For 9 films that contain oxygen, the following table gives the electron affinity and minimum direct gap. These values come from calculations with PW91, carried out in GPAW. The structures used here were not relaxed with the same method but had been relaxed beforehand with PBE.

| crystal | crystal structure | film | electron affinity (eV) | minimum direct gap (eV) |
|---|---|---|---|---|
| MgO(001) | rock salt | 17.0 Å | 1.6 | 3.6 |
| Al2O3(0001) | R-3c | 4.4 Å | 2.3 | 3.4 |
| ZrO2(100) | P4_2/nmc | 9.1 Å | 2.3 | 3.0 |
| NaLuO2(001) | I4_1/amd | 5.0 Å | 1.8 | 2.7 |
| Ta2O5(100) | Cmmm | 5.8 Å | 4.1 | 2.6 |
| MgZnO2(010) | Pmc2_1 | 17.0 Å | 4.3 | 2.1 |
| Zn3SO2(110) | Cmc2_1 | 5.2 Å | 4.4 | 2.0 |
| Ag2CO3(001) | P2_1/m | 5.0 Å | 4.3 | 1.8 |
| MgCu2O3(100) | Pmmn | 8.1 Å | 4.4 | 0.2 |

Of all the crystals in the table, MgO(001) has the largest minimum direct gap, at 3.6 eV, whereas MgCu2O3(100) has the smallest minimum direct gap, at 0.2 eV. The table suggests that the electron affinity runs against the minimum direct gap, so that a larger minimum direct gap generally goes along with a smaller electron affinity. Compare Al2O3(0001) with NaLuO2(001): Al2O3(0001) has the larger minimum direct gap, 3.4 eV against 2.7 eV, while its electron affinity of 2.3 eV is larger than the 1.8 eV of NaLuO2(001).